For 7 calcium-doped crystals, the substitution energy, maximum gap near the Fermi level and change in volume per atom listed here were obtained from calculations with PBEsol, carried out in VASP 6.6.1.

```
crystal     crystal structure                                                               defect  substitution energy (eV)  max. gap near the Fermi level (eV)  change in volume (%)
Y2Sc2AlN5                 R3m                                           Ca-doped, cell of 30 atoms                       2.4                                 0.2                  -0.1
Ba3SrNb2O9              P-3m1                                           Ca-doped, cell of 30 atoms                       0.9                                 2.9                  -1.1
Ba2ZrHfO6              P4/mmm                                           Ca-doped, cell of 30 atoms                       0.7                                 3.4                  -0.9
LiC                      Immm                                           Ca-doped, cell of 32 atoms                       0.7                                 2.8                   4.2
KMgP                     Cmme  Ca-doped, −4.5% biaxial strain in the (110) plane, cell of 24 atoms                       0.6                                 1.6                  -0.6
SrHfO3                 I4/mcm                                           Ca-doped, cell of 30 atoms                       0.3                                 4.1                  -0.9
SrHfC3N6                   R3                                           Ca-doped, cell of 44 atoms                       0.1                                 3.5                  -1.4
```

The substitution energy generally decreases as the maximum gap near the Fermi level increases. Where the maximum gap near the Fermi level is larger, the substitution energy is for the most part lower. Compare Ca-doped Ba3SrNb2O9 and Ca-doped KMgP: the maximum gap near the Fermi level is larger for Ca-doped Ba3SrNb2O9 (2.9 eV against 1.6 eV), whereas the substitution energy of Ca-doped Ba3SrNb2O9 is higher (0.9 eV against 0.6 eV). This does not follow the tendency.

The defects are neutral, and their energies refer to atoms exchanged with the pure elements.